What follows is a table of 12 crystals that contain sulfur. The volume per atom and density in it were calculated at the PET-OMat-S+D3(BJ) level with UPET. The mean atomic mass column needs no calculation at all, since the formula fixes it.

| crystal | mean atomic mass (u) | volume per atom (Å³) | density (g/cm³) |
|---|---|---|---|
| Mo4Te2Se5S (P3m1) | 88.8 | 20.46 | 7.2 |
| Mo2SeS3 (P2_1/m) | 61.2 | 18.08 | 5.6 |
| Al4TeSe2S (P3) | 53.2 | 25.21 | 3.5 |
| GaS (R3m) | 50.9 | 21.40 | 3.9 |
| P4S5 (P2_1/m) | 31.6 | 22.05 | 2.4 |
| W2SeS3 (Cm) | 90.5 | 18.21 | 8.2 |
| AlGaS3 (C2/m) | 38.6 | 18.65 | 3.4 |
| BeS (zinc blende) | 20.5 | 13.97 | 2.4 |
| Sn2SeS3 (P2_1/m) | 68.8 | 23.61 | 4.8 |
| RuS2 (Pnnm) | 55.1 | 15.02 | 6.1 |
| Ga4Se3S (R3m) | 68.5 | 23.69 | 4.8 |
| HfSnS4 (Imma) | 70.9 | 22.70 | 5.2 |

The largest volume per atom in the table belongs to Al4TeSe2S (25.21 Å³). The smallest belongs to BeS (13.97 Å³). There is no clear trend linking mean atomic mass and volume per atom among the entries here.